Each row of the table below is one of 13 crystals that contain manganese. The columns give the minimum optical phonon frequency and Poisson's ratio, which we calculated with PBE in the unnamed code.

| crystal | structure | min. optical phonon at Γ (cm⁻¹) | Poisson's ratio |
|---|---|---|---|
| Mn4P | Pm-3m | -122.65 | 0.312 |
| BaMnBiSb | I4/mmm | 14.80 | 0.235 |
| BaMnBiP | I4/mmm | 36.55 | 0.237 |
| Mn7FeNi8 | Fmmm | 49.98 | 0.361 |
| Ba2MnO3 | C2/c | 50.92 | 0.308 |
| CaMnSe2 | I4_1/amd | 61.44 | 0.273 |
| CaMnS2 | I4_1/amd | 66.80 | 0.272 |
| Mn2Pd | P-3m1 | 81.55 | 0.262 |
| MnZn3 | Cu3Au type | 139.53 | 0.265 |
| MnCO3 | R-3c | 143.84 | 0.315 |
| Ti2MnFe | P4/mmm | 160.11 | 0.299 |
| TiMn2Mo | Heusler | 222.75 | 0.296 |
| Li2MnCoP2 | P-4m2 | 231.84 | 0.238 |

In this set of crystals, the Poisson's ratio told us little about the minimum optical phonon frequency. We saw no clear pattern between them. When we read the phonon table, we treated every negative frequency as an imaginary one. An imaginary frequency indicated that the structure was not stable in this form.